**Computed volume per atom and density of crystals that contain molybdenum**

This table holds calculated values, not measured ones: the volume per atom and density of 8 crystals that contain molybdenum, obtained with r2SCAN+rVV10 in VASP. The mean atomic mass is not a result of the calculations. It follows from the formula.

| crystal | volume per atom (Å³) | mean atomic mass (u) | density (g/cm³) |
|---|---|---|---|
| WMoC (Pca2_1) | 12.362 | 97 | 13.07 |
| WMo6 (Fmmm) | 15.619 | 109 | 11.54 |
| W6Mo (Fmmm) | 15.655 | 171 | 18.17 |
| MoAs (WC type) | 16.073 | 85 | 8.83 |
| MoCl (R-3m) | 17.285 | 66 | 6.31 |
| Mo2SeS3 (P3m1) | 18.677 | 61 | 5.44 |
| MoSnS4 (P3m1) | 20.584 | 57 | 4.61 |
| MoBr6 (Im-3m) | 40.465 | 82 | 3.37 |

The largest volume per atom in the table belongs to MoBr6, at 40.465 Å³, and the smallest to WMoC, at 12.362 Å³. As a tendency, the volume per atom falls as the density rises in this table.

W6Mo and WMoC go against this: with 18.17 g/cm³ against 13.07 g/cm³, W6Mo has the higher density, while its volume per atom (15.655 Å³) is larger than that of WMoC (12.362 Å³). I find W6Mo denser than WMoC even though its volume per atom is larger. Its atoms weigh 171 u on average, against 97 u in WMoC, and this outweighs the extra volume.